## Table of crystals of space group Cm with band gap and effective hole mass

Each row of the table is one of 20 crystals of space group Cm. The columns give the band gap and effective hole mass. These are results of PBE calculations in VASP.

```
crystal         band gap (eV)  hole mass (mₑ)
Al4GaSbP4                0.69            0.35
ZrHfSiGeO8               3.67            4.55
Al3Ga2BN6                3.26            0.69
Ga2B3As2N3               0.49            0.26
Al2Ga2GeO8               2.73            3.06
MgZn3S4                  2.26            0.52
Y2AlBN4                  1.80            1.89
ZnSnBi2O6                1.70            1.14
Mg3Zn2Cd3Se3S5           1.56            0.54
MgSnBi2O6                2.64            1.59
AlGa5N6                  2.06            0.45
MgZnCd6Se5S3             0.84            0.31
Ge2Bi2Te3S2              0.67            0.49
Zn4TeSe3                 0.78            0.21
Zn4CdTe2Se2S             0.77            0.19
MgCd5Te5Se               0.81            0.22
AlGa6As5P2               0.71            0.11
ZnCd5Se5S                0.59            0.20
Al6SbAs4P                1.28            0.24
Al5AsP3N                 0.31            0.40
```

ZrHfSiGeO8 has the largest band gap, with 3.67 eV. Al5AsP3N has the smallest, with 0.31 eV. Crystals with a larger effective hole mass mostly have a larger band gap as well. Not every pair follows the trend. For Ge2Bi2Te3S2, the effective hole mass is 0.49 mₑ and the band gap is 0.67 eV. For Al6SbAs4P, they are 0.24 mₑ and 1.28 eV. So Ge2Bi2Te3S2 has the larger effective hole mass but the smaller band gap. Al5AsP3N and Zn4TeSe3 also depart from the tendency: Al5AsP3N has the larger effective hole mass (0.40 mₑ against 0.21 mₑ), yet its band gap is smaller (0.31 eV against 0.78 eV). 4 crystals in the table contain oxygen. Their mean band gap is 2.69 eV. The mean for the others is 1.18 eV.